Results for crystals of three elements: elastic constant C12, elastic constant C44 and elastic constant C13

For 14 crystals of three elements, the elastic constant C12, elastic constant C44 and elastic constant C13 were calculated with PET-MAD-S 1.6 using UPET. The results are given in the table below.

```
crystal	structure	C12 (GPa)	C44 (GPa)	C13 (GPa)
MoSiC2	P-4m2	125	61.2	169.7
Sc2VN3	P-3m1	146	180.2	127.9
Zr4WSi5	R-3m	97	100.0	113.8
ZrZnN2	P3m1	129	53.8	97.5
TaVN2	P-6m2	132	231.2	96.1
Sc4GaN5	R-3m	123	121.3	94.6
TiNb2Si2	P4/mbm	86	113.0	90.2
ScAlN2	R-3m	111	159.4	73.3
MgZnSe2	R-3m	52	29.6	41.7
SiSn3Pb	R3m	30	17.7	26.5
Ta3VS10	P-4	21	24.4	19.7
Tl3SbTe3	R3m	12	5.5	11.5
K2Na3I5	I4/mmm	13	6.3	5.8
Li2NCl	P-6m2	83	6.6	3.0
```

Crystals with a higher elastic constant C12 generally had a higher elastic constant C44, although the trend was not strict. The trend was broken by ZrZnN2 and TiNb2Si2: although the elastic constant C12 was higher for ZrZnN2 (129 GPa) than for TiNb2Si2 (86 GPa), the elastic constant C44 of ZrZnN2 was lower, at 53.8 GPa against 113.0 GPa. Among these crystals, the elastic constant C12 reached its maximum of 146 GPa for Sc2VN3 and its minimum of 12 GPa for Tl3SbTe3.